Computed values of maximum gap near the Fermi level and defect formation energy in point defects in crystals that contain tellurium

VASP was used with r2SCAN+D3(BJ) to calculate maximum gap near the Fermi level and defect formation energy. The calculations cover 13 point defects in crystals that contain tellurium. The table below gives the results.

```
crystal      crystal structure                                                       defect  max. gap near the Fermi level (eV)  defect formation energy (eV)
BiSb3Te5Se                 R3m            Se-on-Te antisite (site 4 of 5), cell of 30 atoms                               0.483                         −0.13
BiSbTeSe2                  R3m                          Te-on-Bi antisite, cell of 35 atoms                               0.696                          1.76
GaGeTe                    R-3m                            Cu interstitial, cell of 25 atoms                               0.415                          1.71
Bi2Sb2Te5Se                R3m           Bi-on-Sb antisite (next to 6 Te), cell of 30 atoms                               0.442                         −0.33
TeSe                        P2  Se-on-Te antisite (next to 1 Se and 1 Te), cell of 24 atoms                               0.298                         −0.02
In2TeSe                    R3m                          Se-on-Te antisite, cell of 28 atoms                               0.571                         −0.50
BiSb3Te6                   R3m                   Te vacancy (site 2 of 6), cell of 29 atoms                               0.303                          1.75
Al4TeSeS2                 P3m1                    S vacancy (site 2 of 2), cell of 71 atoms                               0.521                          4.50
Sb4Te3Se3                   P1            Te-on-Se antisite (site 2 of 3), cell of 30 atoms                               0.244                          0.17
Bi2Sb4Te9                   Cm                   Te vacancy (site 1 of 9), cell of 29 atoms                               0.496                          1.57
Sb6Te4Se4S                  Cm                             S interstitial, cell of 31 atoms                               0.364                          0.98
Bi3SbTe6                   R3m                   Bi vacancy (site 1 of 3), cell of 29 atoms                               0.367                          2.66
Sb6Te8Se                    Cm            Se-on-Sb antisite (site 2 of 4), cell of 30 atoms                               0.248                          1.05
```

Of all crystals in the table, the S vacancy in Al4TeSeS2 has the highest defect formation energy, with 4.50 eV. The Se-on-Te antisite in In2TeSe has the lowest, with −0.50 eV. The maximum gap near the Fermi level does not follow the defect formation energy in any clear way here.

The defects are neutral. Their energies refer to atoms exchanged with the pure elements.